## The net spin moment per atom and work function of sheets that contain manganese

For 7 sheets that contain manganese, the table gives the net spin moment per atom and work function. The values come from calculations with optB86b-vdW, carried out in VASP 6.6.1. Before these calculations, the structures were relaxed with PBEsol.

```
crystal    net moment per atom (μB)  work function (eV)
MnCoBr4                        1.30                 5.8
MnPS3                          0.92                 5.2
MnPSe3                         0.91                 4.9
MnFeP2S6                       0.78                 5.2
MnFeP2Se6                      0.75                 4.9
MnFeP2Te6                      0.48                 4.6
MnPTe3                         0.33                 4.5
```

The work function and the net spin moment per atom mostly rise together in this table. Compare MnFeP2S6 with MnPSe3. The work function is 5.2 eV for MnFeP2S6 and 4.9 eV for MnPSe3. The net spin moment per atom, however, is 0.78 μB for MnFeP2S6 and 0.91 μB for MnPSe3, so it is smaller for MnFeP2S6. The work function is largest for MnCoBr4 (5.8 eV). It is smallest for MnPTe3 (4.5 eV).